### Table of elastic constant C11 and Young's modulus for crystals of space group Fm-3m

For 19 crystals of space group Fm-3m, the elastic constant C11 and Young's modulus were calculated with r2SCAN in GPAW 26.7.0. The results follow.

```
crystal     C11 (GPa)  Young's modulus (GPa)
Cs2SnI6         14.88                   14.0
Cs2PtI6         15.55                   14.6
Rb2PtI6         17.16                   15.2
Cs2PtCl6        20.91                   18.8
K3Bi            17.72                   19.9
Rb2PtCl6        26.37                   24.0
K2PtCl6         29.14                   25.6
Cs2AgBiBr6      42.06                   25.6
Cs2AgAsBr6      45.43                   31.3
Rb2NaYCl6       48.92                   31.5
Cs2NaYCl6       45.22                   32.5
Cs2NaInCl6      45.52                   34.3
Li3Pb           36.22                   44.6
Li6CdCl8        52.75                   48.6
Li6MnCl8        54.42                   50.2
HfTiBr6         85.67                   50.5
HfTiCl6        111.54                   71.1
LiPd7          200.06                  131.1
Rh7W           450.68                  408.8
```

The highest Young's modulus in the table belongs to Rh7W (408.8 GPa), the lowest to Cs2SnI6 (14.0 GPa). Crystals with a higher Young's modulus tend to have a higher elastic constant C11 as well. Compare Li3Pb and Cs2AgAsBr6. The Young's modulus is higher for Li3Pb (44.6 GPa) than for Cs2AgAsBr6 (31.3 GPa), while the elastic constant C11 is lower for Li3Pb (36.22 GPa) than for Cs2AgAsBr6 (45.43 GPa). Not all of these crystals need be attainable in practice. Calculations of this type cannot decide that, and some exist only on paper.